# Results for crystals that contain cadmium: volume per atom and density

Using the unnamed code with PBE, I calculated the volume per atom and density of 10 crystals that contain cadmium, as listed below. The mean atomic mass was not a result of the calculations but followed from the formula.

```
crystal,structure,mean atomic mass (u),volume per atom (Å³),density (g/cm³)
CdAg2SiTe4,I-4,108,32.41,5.6
Mg3CdSe4,P-43m,63,27.60,3.8
Be3CdSe4,P-42m,57,24.73,3.8
Zn5CdS6,P3m1,53,21.09,4.1
Cd3Mo,P6_3/mmc,108,19.34,9.3
Be3CdS4,P-4m2,33,16.99,3.3
Be3CdS4,Pmn2_1,33,16.87,3.3
ZnCd5O6,P-4m2,60,16.04,6.2
Cd2C3,R-3m,52,15.61,5.5
BeCdF4,P4/mmm,33,13.82,4.0
```

There was a general tendency for a larger volume per atom to go with a higher mean atomic mass. This did not hold for Be3CdSe4 compared with Cd3Mo. With a larger volume per atom of 24.73 Å³ against 19.34 Å³, Be3CdSe4 still had a lower mean atomic mass, 57 u against 108 u. CdAg2SiTe4 had the largest volume per atom in the table (32.41 Å³), and BeCdF4 had the smallest volume per atom (13.82 Å³).

PBE usually gives volumes slightly larger than measured, and so densities slightly too low.